The density of states near the Fermi level and substitution energy of point defects in crystals that contain aluminium

The table lists the density of states near the Fermi level and substitution energy of 15 point defects in crystals that contain aluminium. All values were calculated with LDA in GPAW 26.7.0.

```json
[
  {"crystal": "Al10WMo", "crystal structure": "P312", "defect": "Pb-doped, cell of 36 atoms", "DOS within 0.4 eV of the Fermi level (states/eV per atom)": 0.20, "substitution energy (eV)": 2.036},
  {"crystal": "SrAlAg2Sb", "crystal structure": "I4mm", "defect": "Na-doped, cell of 25 atoms", "DOS within 0.4 eV of the Fermi level (states/eV per atom)": 0.30, "substitution energy (eV)": 1.867},
  {"crystal": "Al10CoMo", "crystal structure": "R-3", "defect": "Ga-doped, cell of 48 atoms", "DOS within 0.4 eV of the Fermi level (states/eV per atom)": 0.47, "substitution energy (eV)": 1.687},
  {"crystal": "AlCu6Ir", "crystal structure": "R-3m", "defect": "Cd-doped, cell of 32 atoms", "DOS within 0.4 eV of the Fermi level (states/eV per atom)": 0.48, "substitution energy (eV)": 0.987},
  {"crystal": "Al4CuPt", "crystal structure": "I422", "defect": "In-doped, cell of 24 atoms", "DOS within 0.4 eV of the Fermi level (states/eV per atom)": 0.36, "substitution energy (eV)": 0.566},
  {"crystal": "Al5Cu2", "crystal structure": "P-1", "defect": "Si-doped, cell of 35 atoms", "DOS within 0.4 eV of the Fermi level (states/eV per atom)": 0.33, "substitution energy (eV)": 0.469},
  {"crystal": "Al8Cu3Ru", "crystal structure": "C222", "defect": "Li-doped, cell of 36 atoms", "DOS within 0.4 eV of the Fermi level (states/eV per atom)": 0.40, "substitution energy (eV)": 0.466},
  {"crystal": "Al3InC3", "crystal structure": "P-6m2", "defect": "Tl-doped, cell of 28 atoms", "DOS within 0.4 eV of the Fermi level (states/eV per atom)": 0.25, "substitution energy (eV)": 0.426},
  {"crystal": "LiAlPI", "crystal structure": "R3m", "defect": "Hg-doped, cell of 28 atoms", "DOS within 0.4 eV of the Fermi level (states/eV per atom)": 0.22, "substitution energy (eV)": 0.384},
  {"crystal": "AlInSbAs", "crystal structure": "P3m1", "defect": "Ge-doped, cell of 36 atoms", "DOS within 0.4 eV of the Fermi level (states/eV per atom)": 0.10, "substitution energy (eV)": 0.235},
  {"crystal": "AlCu", "crystal structure": "R-3m", "defect": "Ag-doped, cell of 32 atoms", "DOS within 0.4 eV of the Fermi level (states/eV per atom)": 0.31, "substitution energy (eV)": 0.216},
  {"crystal": "NbAl3", "crystal structure": "I4/mmm", "defect": "Zr-doped, cell of 36 atoms", "DOS within 0.4 eV of the Fermi level (states/eV per atom)": 0.19, "substitution energy (eV)": -0.090},
  {"crystal": "BaAl4", "crystal structure": "I4/mmm", "defect": "Si-doped, +1.5% biaxial strain in the (001) plane, cell of 25 atoms", "DOS within 0.4 eV of the Fermi level (states/eV per atom)": 0.32, "substitution energy (eV)": -0.124},
  {"crystal": "Al4Ni2AgRu", "crystal structure": "P4/mmm", "defect": "Cu-doped, cell of 32 atoms", "DOS within 0.4 eV of the Fermi level (states/eV per atom)": 0.43, "substitution energy (eV)": -0.642},
  {"crystal": "Al6CuAg", "crystal structure": "P4/mmm", "defect": "Pt-doped, cell of 32 atoms", "DOS within 0.4 eV of the Fermi level (states/eV per atom)": 0.35, "substitution energy (eV)": -1.677}
]
```

In this table, knowing the substitution energy of a crystal tells us little about its density of states near the Fermi level. Pb-doped Al10WMo has the highest substitution energy here, 2.036 eV. Pt-doped Al6CuAg has the lowest, -1.677 eV. Each defect is neutral. The reference for its energy is exchange of atoms with the pure elements.